# Data set on films that contain copper: density of states near the Fermi level, surface energy and work function

The table below lists the density of states near the Fermi level, surface energy and work function of 12 films that contain copper, as calculated with PBEsol in the unnamed plane-wave code.

| crystal | crystal structure | film | DOS within 0.2 eV of the Fermi level (states/eV per atom) | surface energy (J/m²) | work function (eV) |
|---|---|---|---|---|---|
| TlCu2Se2(100) | I4/mmm | 5.7 Å | 0.523 | 0.44 | 5.151 |
| CuSe(110) | zinc blende | 5.7 Å | 1.252 | 0.58 | 5.639 |
| InCuO2(11-20) | P3m1 | 8.6 Å | 0.576 | 0.59 | 4.737 |
| ScCu2N2Cl(11-20) | P-6m2 | 4.8 Å | 0.762 | 0.74 | 4.724 |
| Ba2CuO3(100) | Immm | 7.5 Å | 0.216 | 0.96 | 1.877 |
| Cu3Ge(10-11) | P6_3/mmc | 12.2 Å | 0.311 | 1.43 | 4.584 |
| AlCu(100) | C2/m | 8.8 Å | 0.354 | 1.56 | 4.093 |
| Al4CuIr(100) | I422 | 12.1 Å | 0.395 | 1.76 | 4.296 |
| ScCuSi(10-10) | P-62m | 11.0 Å | 0.318 | 2.03 | 3.223 |
| AlCoCu(110) | I4mm | 8.0 Å | 0.800 | 2.05 | 4.774 |
| CoCu2(100) | C2/m | 18.4 Å | 0.985 | 2.25 | 5.070 |
| Co6Cu(11-20) | R-3m | 3.7 Å | 1.263 | 2.78 | 4.466 |

Of the crystals listed, CuSe(110) has the largest work function, 5.639 eV, and Ba2CuO3(100) has the smallest work function, 1.877 eV. The work functions roughly follow the densities of states near the Fermi level, with the larger work functions found mostly among the crystals of higher density of states near the Fermi level. A counterexample is Co6Cu(11-20), whose density of states near the Fermi level (1.263 states/eV per atom) is higher than that of TlCu2Se2(100) (0.523 states/eV per atom) but whose work function (4.466 eV) is smaller than the value for TlCu2Se2(100) (5.151 eV).